Below are 17 crystals that contain manganese. Their transverse speeds of sound were calculated with SevenNet-l3i5. The program was SevenNet 0.13.0. The mean atomic mass was not calculated. It is taken from the formula.

```
crystal             mean atomic mass (u)  transverse speed of sound (km/s)
Mn2SiO4 (spinel)                      29                              3.17
Mn4FeNiB4 (C2/m)                      38                              3.41
MnGaInO4 (R3m)                        43                              2.64
Mn4N (Pm-3m)                          47                              3.44
Mn2InB2 (Cmmm)                        49                              2.81
MnCdO2 (R-3m)                         50                              2.60
HfMnO3 (R3c)                          56                              3.03
MnW3B8 (Pm)                           58                              3.47
MnFeCo6 (Fm-3m)                       58                              2.88
Mn3BeSe4 (P-43m)                      61                              1.86
Mn9AgIr2N3 (P-3m1)                    69                              2.40
MnFe2Ni5Pd4 (Pmm2)                    74                              2.73
MnCoCu3Pd3 (P-4m2)                    78                              2.16
MnNi9Pt2 (P-3m1)                      81                              2.49
MnCdTe2 (P4/mmm)                     106                              1.85
MnCoPd3Pt3 (Pmm2)                    127                              2.30
MnFePt6 (P4/mmm)                     160                              2.18
```

Crystals with a higher mean atomic mass mostly have a lower transverse speed of sound. The tendency does not hold for MnW3B8 and MnGaInO4. The mean atomic mass of MnW3B8 is 58 u, that of MnGaInO4 is 43 u. The transverse speed of sound of MnW3B8 is 3.47 km/s, that of MnGaInO4 is 2.64 km/s, so it is higher for MnW3B8. MnNi9Pt2 and Mn3BeSe4 are another exception. MnNi9Pt2 has the higher mean atomic mass, with 81 u against 61 u. Yet its transverse speed of sound of 2.49 km/s is higher than that of Mn3BeSe4, which is 1.86 km/s. No crystal in the table has a transverse speed of sound above that of MnW3B8, which is 3.47 km/s. No crystal has one below that of MnCdTe2, which is 1.85 km/s.